**Crystals that contain cobalt: formation energy and Debye temperature**

The table lists the formation energy and Debye temperature of 8 crystals that contain cobalt, calculated with PET-OMat-S in UPET.

```json
[
  {"crystal": "Zr2TaCo2Si3 (Cmc2_1)", "formation energy (eV/atom)": -0.79, "elastic Debye temperature (K)": 481.83},
  {"crystal": "HfTiCo4Si4 (Cmmm)", "formation energy (eV/atom)": -0.68, "elastic Debye temperature (K)": 490.35},
  {"crystal": "FeCoP (P-62m)", "formation energy (eV/atom)": -0.53, "elastic Debye temperature (K)": 561.61},
  {"crystal": "AlFeCo2 (P4/mmm)", "formation energy (eV/atom)": -0.33, "elastic Debye temperature (K)": 543.11},
  {"crystal": "CoSiGe (half-Heusler)", "formation energy (eV/atom)": -0.26, "elastic Debye temperature (K)": 404.60},
  {"crystal": "CoNiCuPt (Pmmm)", "formation energy (eV/atom)": 0.00, "elastic Debye temperature (K)": 348.13},
  {"crystal": "Co3Ni3Pd4 (Cm)", "formation energy (eV/atom)": 0.05, "elastic Debye temperature (K)": 338.74},
  {"crystal": "Co2AgPd (P2/m)", "formation energy (eV/atom)": 0.28, "elastic Debye temperature (K)": 334.48}
]
```

The Debye temperature is highest for FeCoP and lowest for Co2AgPd, at 561.61 K and 334.48 K. Debye temperature and formation energy tend to move in opposite directions, a higher Debye temperature mostly paired with a lower formation energy. FeCoP and Zr2TaCo2Si3 run against this: FeCoP has the higher Debye temperature (561.61 K against 481.83 K), yet its formation energy is higher (-0.53 eV/atom against -0.79 eV/atom).

Such calculations leave open whether all of these crystals can be made. Several exist only on paper.